### Worked example on crystals of space group I4mm: densities of states near the Fermi level

We calculated the densities of states near the Fermi level for 6 crystals of space group I4mm with r2SCAN in VASP 6.6.1. The results are given in the table. The structures used here had first been relaxed with a different method, PBE. The mean atomic mass in the table was not a result of the calculations but followed directly from the formula.

```
crystal	DOS within 0.2 eV of the Fermi level (states/eV per atom)	mean atomic mass (u)
Ni4SiGe3	0.30	60
Pt4SiGe3	0.16	128
Pd4SiGe3	0.24	84
CoNiRuSi6	0.35	43
Nb2VSi5Ge	0.33	50
LaIrGe3	0.29	110
```

- On the whole, the mean atomic mass was lower where the density of states near the Fermi level was higher.
- Comparing LaIrGe3 with Pd4SiGe3 gave a counterexample. The density of states near the Fermi level of LaIrGe3, 0.29 states/eV per atom, was higher than that of Pd4SiGe3, 0.24 states/eV per atom, whereas its mean atomic mass, 110 u, was higher than the 84 u found for Pd4SiGe3.
- With only one element exchanged for its heavier group partner at each step, the density of states near the Fermi level went down every time: Ni4SiGe3 0.30 states/eV per atom, Pd4SiGe3 0.24 states/eV per atom, Pt4SiGe3 0.16 states/eV per atom.